Summary of mean nearest-neighbour distance, maximum zone-centre phonon frequency without LO shift, minimum optical phonon frequency and density for crystals of three elements

The following table gives the mean nearest-neighbour distance, maximum zone-centre phonon frequency without LO shift, minimum optical phonon frequency and density of 9 crystals of three elements, as calculated in MACE 0.3.16 with MACE-MPA-0.

```
crystal,structure,mean nearest-neighbour distance (Å),"max. phonon at Γ, no LO shift (cm⁻¹)",min. optical phonon at Γ (cm⁻¹),density (g/cm³)
MnAlCo2,Heusler,2.48,325.38,219.31,7.1
Fe4Si3C,R3,2.05,494.73,156.75,6.7
ZrTi3Si4,Pm,2.50,389.52,129.08,4.6
Fe2Ni3Pt3,Pmmm,2.60,227.44,94.59,13.7
CoPdPt,P3m1,2.62,232.66,72.87,13.9
LiSbSe2,P3m1,2.67,202.45,56.98,4.0
KCu4O3,P4/mmm,2.20,353.13,-167.92,5.1
ThGa2C,R-3m,2.12,898.47,-230.72,8.4
ZrGeO4,P4/mmm,2.16,626.37,-306.79,6.0
```

The mean nearest-neighbour distance and the maximum zone-centre phonon frequency without LO shift mostly move in opposite directions. A crystal with a larger mean nearest-neighbour distance usually has a lower maximum zone-centre phonon frequency without LO shift. One exception: ZrTi3Si4 has a larger mean nearest-neighbour distance than MnAlCo2 (2.50 Å against 2.48 Å), while the maximum zone-centre phonon frequency without LO shift of ZrTi3Si4 is higher (389.52 cm⁻¹ against 325.38 cm⁻¹). The maximum zone-centre phonon frequency without LO shift ranges from 202.45 cm⁻¹ for LiSbSe2 to 898.47 cm⁻¹ for ThGa2C.

In the phonon table, a negative frequency stands for an imaginary frequency. Where one appears, the structure is not stable in this form.